Product of resistivity and mean free path and mean nearest-neighbour distance of crystals that contain lanthanum

For 10 crystals that contain lanthanum we have calculated the product of resistivity and mean free path and mean nearest-neighbour distance with r2SCAN, using the unnamed code, and the results are collected in the following table.

```
crystal,resistivity × mean free path (×10⁻¹⁶ Ω m²),mean nearest-neighbour distance (Å)
LaAl2Ga2 (P-3m1),16.9,2.69
LaRh2Si2 (I4/mmm),15.5,2.57
LaNi2Si2 (I4/mmm),11.9,2.50
La3MgO (Pm-3m),13.7,2.77
LaO2 (I4/mmm),11.7,2.14
LaMg2Ge2 (P-3m1),15.9,2.82
LaAl2Sb2 (P-3m1),14.3,2.85
La3SnO (Pm-3m),11.0,2.74
La2Y2O (P4/mmm),11.5,2.69
LaCo2Ge2 (I4/mmm),14.9,2.51
```

- Between the product of resistivity and mean free path and the mean nearest-neighbour distance no clear relation can be seen in this table.
- Compare LaO2 and La2Y2O, whose product of resistivity and mean free path values, 11.7 ×10⁻¹⁶ Ω m² and 11.5 ×10⁻¹⁶ Ω m², nearly coincide. The mean nearest-neighbour distance is 2.14 Å for LaO2 and 2.69 Å for La2Y2O, a clear difference.
- The largest product of resistivity and mean free path in the table belongs to LaAl2Ga2 (16.9 ×10⁻¹⁶ Ω m²), the smallest to La3SnO (11.0 ×10⁻¹⁶ Ω m²).